The table lists minimum direct gap, ionisation energy and electron affinity for 18 films that contain boron. All values were calculated with HSE06@PBE in GPAW. The crystal structures had been relaxed beforehand with PBE.

| crystal | crystal structure | film | minimum direct gap (eV) | ionisation energy (eV) | electron affinity (eV) |
|---|---|---|---|---|---|
| LiGeBO4(100) | I-4 | 11.4 Å | 5.3 | 8.592 | 3.40 |
| NbBO4(110) | I4_1/amd | 6.7 Å | 4.8 | 9.091 | 4.37 |
| AlBN2(11-20) | – | 9 Å, N at the surface | 3.8 | 5.975 | 2.15 |
| AlB2N3(010) | Cm | 6.6 Å | 3.4 | 5.898 | 2.48 |
| AlGaB2N4(11-20) | P3m1 | 5.8 Å | 3.2 | 5.950 | 2.72 |
| AlBPN(11-20) | P3m1 | 9.5 Å | 2.4 | 5.484 | 3.12 |
| BAs(110) | zinc blende | 15.3 Å | 2.3 | 5.434 | 4.36 |
| Al5B5Sb2N8(11-20) | – | 7 Å, Sb at the surface | 2.3 | 5.424 | 3.59 |
| YInB2N4(010) | Cm | 7.2 Å | 2.2 | 5.038 | 2.85 |
| Al3B3SbN5(11-20) | – | 9 Å, Sb at the surface | 2.0 | 5.358 | 3.45 |
| GaBP2(11-20) | P3m1 | 7.1 Å | 1.9 | 5.560 | 3.90 |
| Ca3BN3(110) | P4/mmm | 5.1 Å | 1.9 | 3.681 | 1.79 |
| Al3B2P5(100) | Imm2 | 7.2 Å | 1.8 | 5.972 | 4.29 |
| GaBAs2(11-20) | R3m | 7.5 Å | 1.6 | 5.290 | 4.01 |
| InBSbP(11-20) | P3m1 | 7.9 Å | 1.6 | 4.983 | 3.66 |
| AlB2AsP2(11-20) | P3m1 | 8.7 Å | 1.6 | 5.563 | 4.35 |
| AlBAs2(11-20) | R3m | 16.7 Å | 1.4 | 5.010 | 4.08 |
| B3SbP2(11-20) | P3m1 | 8.5 Å | 1.1 | 5.189 | 4.38 |

A higher ionisation energy mostly goes with a larger minimum direct gap. This is a tendency, not a strict rule. One exception is AlB2AsP2(11-20). Its ionisation energy of 5.563 eV exceeds the 5.038 eV of YInB2N4(010). Its minimum direct gap, 1.6 eV, is nevertheless smaller than the 2.2 eV of YInB2N4(010). Another departure from the tendency involves Al3B2P5(100) and BAs(110). Of the two, Al3B2P5(100) has the higher ionisation energy (5.972 eV versus 5.434 eV). Its minimum direct gap is smaller, however, with 1.8 eV versus 2.3 eV for BAs(110). Averaged over the 6 crystals that contain phosphorus, the minimum direct gap is 1.7 eV. Averaged over the others, it is 2.9 eV.